For 14 point defects in crystals that contain bismuth, the table gives the distance to the site's neighbours and change in volume per atom as calculated with SevenNet-0 in SevenNet.

| crystal | crystal structure | defect | mean distance to neighbours (Å) | change in volume (%) |
|---|---|---|---|---|
| K2AgBi | Cmcm | 25% Ge | 2.5610 | -2.4 |
| FeBi2 | I4/mcm | Cd-doped, cell of 24 atoms | 3.3336 | -1.6 |
| Bi13O20 | I23 | Sn-doped, cell of 33 atoms | 1.9990 | -1.2 |
| Bi | R-3m | 12.5% Sb | 3.2986 | -1.2 |
| In5BiSb4 | Imm2 | 25% Se | 2.8325 | -1.0 |
| Cd2Ag3BiO6 | C2/m | H-doped, cell of 36 atoms | 2.2574 | 0.1 |
| ScFeBi2O6 | R3 | Mn-doped, cell of 40 atoms | 2.0781 | 0.1 |
| TaBiO4 | P-1 | Zr-doped, cell of 24 atoms | 2.1292 | 0.3 |
| BiSeO | I4/mmm | N-doped, cell of 30 atoms | 2.3175 | 0.5 |
| BiVO4 | I4_1/a | Pb-doped, cell of 24 atoms | 2.5587 | 1.0 |
| Bi2SiO5 | Cmc2_1 | Ge-doped, cell of 32 atoms | 1.7750 | 1.3 |
| NaBiSeS | R3m | Sr-doped, cell of 28 atoms | 3.0341 | 1.5 |
| YbMg2BiSb | P3m1 | 16.7% K | 3.4740 | 2.3 |
| Li3Bi | Fm-3m | Pb-doped, cell of 32 atoms | 3.1734 | 5.9 |

Of all the crystals listed, Pb-doped Li3Bi has the largest change in volume per atom (5.9 %) and K2AgBi with 25% Ge the smallest (-2.4 %). In this table, no clear link between the change in volume per atom and the distance to the site's neighbours can be seen.